Calculated minimum direct gap and effective electron mass of crystals of 5 elements

Using GPAW 26.7.0 with GLLB-SC, the minimum direct gap and effective electron mass were calculated for 11 crystals of 5 elements, and the results are gathered in the table. The structures used here come from a prior relaxation with PBEsol. Unlike the other columns, the mean atomic mass comes from the formula alone rather than from the calculations.

| crystal | structure | minimum direct gap (eV) | electron mass (mₑ) | mean atomic mass (u) |
|---|---|---|---|---|
| Mg4SiGeSn2N8 | P1 | 3.54 | 0.27 | 34.2 |
| Cs2LiGaH4F2 | C2/m | 5.25 | 0.68 | 38.5 |
| Mg4Hf2SiGeN8 | P1 | 5.08 | 0.34 | 41.7 |
| YScGaInN4 | P2/m | 0.93 | 0.12 | 46.8 |
| BaNaZrBiO6 | F-43m | 3.38 | 0.40 | 55.7 |
| Ca2MgHgI2N2 | Cmm2 | 2.51 | 0.40 | 73.4 |
| MgHgSnSe2S2 | C2 | 2.52 | 0.24 | 80.8 |
| Cs3KIBrCl2 | P4/mmm | 7.83 | 0.44 | 89.4 |
| CdHgSnSe2S2 | C2 | 1.78 | 0.17 | 93.4 |
| CsKAgBiBr6 | F-43m | 3.35 | 0.29 | 96.8 |
| ZnBeCd4Te4Se2 | P3m1 | 1.04 | 0.11 | 99.4 |

Looking down the table, the crystals with a larger minimum direct gap mostly show a larger effective electron mass as well. Mg4SiGeSn2N8 does not fit this tendency: its minimum direct gap is larger than that of Ca2MgHgI2N2 (3.54 eV against 2.51 eV), yet its effective electron mass is smaller (0.27 mₑ against 0.40 mₑ).

These calculations cannot show whether all of the crystals here can be made, and a few of them exist only on paper so far.